### Table of net spin moment per atom and formation energy for crystals of space group Pmn2_1

Calculated values of the net spin moment per atom and formation energy follow for 10 crystals of space group Pmn2_1. The method is PBE, and the program is VASP.

| crystal | net moment per atom (μB) | formation energy (eV/atom) |
|---|---|---|
| Mn2AlBi | 1.439 | 0.189 |
| Mn3O2F4 | 1.444 | -2.118 |
| Ca2Co7P4 | 0.079 | -0.694 |
| Sc2Fe7P4 | 0.380 | -0.731 |
| Ca2Ni7P4 | 0.000 | -0.760 |
| Rb7CrAs4 | 0.083 | -0.265 |
| La2Mn7As4 | 1.209 | -0.400 |
| HfMn4P2 | 0.000 | -0.713 |
| MnCdTe2 | 1.250 | -0.271 |
| FeAgSnSb | 0.511 | 0.200 |

- The net spin moment per atom is almost equal for Mn2AlBi and Mn3O2F4, at 1.439 μB and 1.444 μB. Their formation energy differs clearly: 0.189 eV/atom against -2.118 eV/atom.
- Sorting by the net spin moment per atom does not give any clear pattern in the formation energy.
- Mean net spin moment per atom: 0.115 μB for the 4 crystals that contain phosphorus, 0.989 μB for the rest.